### Table of densities of states near the Fermi level: crystals of space group Fm-3m

Logged here are 10 crystals of space group Fm-3m with their densities of states near the Fermi level, computed at the HSE06 level using VASP. Before these calculations, all structures were relaxed with r2SCAN. The mean atomic mass given in the table is simply taken from the formula of each crystal.

| crystal | DOS within 0.2 eV of the Fermi level (states/eV per atom) | mean atomic mass (u) |
|---|---|---|
| Si3Sn | 0.558 | 50.7 |
| Ba2TiNbO6 | 0.166 | 51.1 |
| AlCu3 | 0.211 | 54.4 |
| Ba2TiTaO6 | 0.169 | 59.9 |
| Ba2WMoO6 | 0.123 | 65.0 |
| Ni3Sn | 0.431 | 73.7 |
| Ge3Sn | 0.621 | 84.1 |
| Pd3Sn | 0.317 | 109.5 |
| Ag3Sn | 0.183 | 110.6 |
| Ir7W | 0.472 | 191.2 |

The highest density of states near the Fermi level in the table belongs to Ge3Sn (0.621 states/eV per atom), and the lowest to Ba2WMoO6 (0.123 states/eV per atom). Density of states near the Fermi level and mean atomic mass do not appear to be connected in any clear way across these crystals. Splitting the table, the 3 crystals that contain oxygen average 0.153 states/eV per atom in density of states near the Fermi level, and the rest average 0.399 states/eV per atom.